Using VASP with PBE0, the band gaps were calculated for 13 crystals that contain niobium. The table shows the results. Structures were not relaxed with the method used here but earlier, with PBEsol. The mean atomic mass follows from the chemical formula alone and did not need any calculation.

```
crystal              band gap (eV)  mean atomic mass (u)
LiNbO3 (R3c)                  5.73                  29.6
KLiNb2O6 (R3)                 4.89                  32.8
LuNbPb2O6 (Fm-3m)             4.53                  77.8
Sr3Zr2Nb2O12 (R-3m)           4.32                  43.3
KNbO3 (Amm2)                  4.04                  36.0
K2TaNbO6 (Fm-3m)              3.84                  44.8
Cs2TaNbO6 (Fm-3m)             3.41                  63.6
TaNbVSbO10 (Pm)               3.38                  43.3
NbVSb2O10 (Pm)                3.07                  39.1
NbP (I4_1md)                  0.00                  61.9
TaNbSb2 (Imm2)                0.00                 129.3
NbTe4 (P4/mcc)                0.00                 120.7
TaNb3N4 (Pmm2)                0.00                  64.5
```

In most cases, a crystal with a higher mean atomic mass has a smaller band gap. LuNbPb2O6 goes against this tendency. Its mean atomic mass is higher than that of NbVSb2O10 (77.8 u against 39.1 u), yet its band gap, 4.53 eV, is larger than the 3.07 eV of NbVSb2O10.